## Poisson's ratio and longitudinal speed of sound of crystals that contain oxygen

For 12 crystals that contain oxygen, Poisson's ratio and longitudinal speed of sound were calculated with vdW-DF-cx, using SIESTA.

```
crystal     structure  Poisson's ratio  longitudinal speed of sound (km/s)
Ba3PbO          Pm-3m            0.223                                3.46
Sr3PbO          Pm-3m            0.173                                4.09
InWO4            Cmmm            0.335                                5.88
ZnO          wurtzite            0.389                                5.89
ZnO          P4_2/mnm            0.375                                5.97
KLaSn2O6       P4/mmm            0.261                                6.52
LiNbO3            R3c            0.278                                6.53
CuScO2           R-3m            0.357                                6.70
BaSrHfTiO6      F-43m            0.237                                6.89
HfTiO4         I4_1md            0.309                                7.11
TiO2         I4_1/amd            0.357                                8.18
TiO2           rutile            0.303                                9.17
```

The longitudinal speed of sound does not follow the Poisson's ratio in any clear way here. Of all crystals here, ZnO (wurtzite) has the highest Poisson's ratio and Sr3PbO the lowest.